The following formation energy and mean nearest-neighbour distance of 10 crystals that contain selenium were calculated with VASP at the rev-vdW-DF2 level.

<table>
<tr><th>crystal</th><th>formation energy (eV/atom)</th><th>mean nearest-neighbour distance (Å)</th></tr>
<tr><td>RhAsSe3 (C2/m)</td><td>−0.274</td><td>2.490</td></tr>
<tr><td>WSeS (Cm)</td><td>−0.760</td><td>2.456</td></tr>
<tr><td>Cd3SnTeSe3 (P4mm)</td><td>−0.424</td><td>2.842</td></tr>
<tr><td>TaMoSe4 (Cm)</td><td>−0.739</td><td>2.563</td></tr>
<tr><td>SbAsTeSe2 (P2/m)</td><td>−0.110</td><td>2.781</td></tr>
<tr><td>MoTeSe (Imm2)</td><td>−0.460</td><td>2.603</td></tr>
<tr><td>Ge2SeS (R-3m)</td><td>−0.293</td><td>2.743</td></tr>
<tr><td>Ga5InSe9 (P31m)</td><td>−0.426</td><td>2.571</td></tr>
<tr><td>TiTeSe (P-6m2)</td><td>−0.794</td><td>2.685</td></tr>
<tr><td>Re2W2Se7S (P3m1)</td><td>−0.355</td><td>2.516</td></tr>
</table>

The mean nearest-neighbour distance of Cd3SnTeSe3, 2.842 Å, is the largest mean nearest-neighbour distance listed, while that of WSeS, 2.456 Å, is the smallest mean nearest-neighbour distance. Knowing the formation energy of a crystal here says little about its mean nearest-neighbour distance.